### Calculated maximum atomic spin moment and distance to the site's neighbours of copper-doped crystals that contain oxygen

We calculated the maximum atomic spin moment and distance to the site's neighbours of 10 copper-doped crystals that contain oxygen with PBE, using the unnamed code, and the results are listed below.

```
crystal    crystal structure                      defect  max. spin moment of an atom (μB)  mean distance to neighbours (Å)
Cd2SnO4                 Pbam  Cu-doped, cell of 28 atoms                             0.540                             2.27
MgRh2O4               spinel  Cu-doped, cell of 56 atoms                             0.192                             2.07
PbSbClO2                Cmcm  Cu-doped, cell of 30 atoms                             0.576                             1.98
ZnCd3O4                P-43m  Cu-doped, cell of 32 atoms                             0.585                             1.99
MgZn3O4                   Cm  Cu-doped, cell of 32 atoms                             0.566                             2.01
MgZnCdO3                P3m1  Cu-doped, cell of 24 atoms                             0.586                             2.20
Mg3ZnO4                 P2/m  Cu-doped, cell of 32 atoms                             0.586                             2.16
HfTiPb2O6               I4mm  Cu-doped, cell of 40 atoms                             0.548                             2.47
FeNi5O6                 C2/m  Cu-doped, cell of 24 atoms                             3.601                             2.19
Mg2Zn3O5                Imm2  Cu-doped, cell of 30 atoms                             0.567                             2.01
```

Knowing the distance to the site's neighbours of one of these crystals tells you little about its maximum atomic spin moment. Compare Cu-doped MgZnCdO3 and Cu-doped FeNi5O6. Their distance to the site's neighbours is close (2.20 Å versus 2.19 Å), while their maximum atomic spin moment is not (0.586 μB versus 3.601 μB).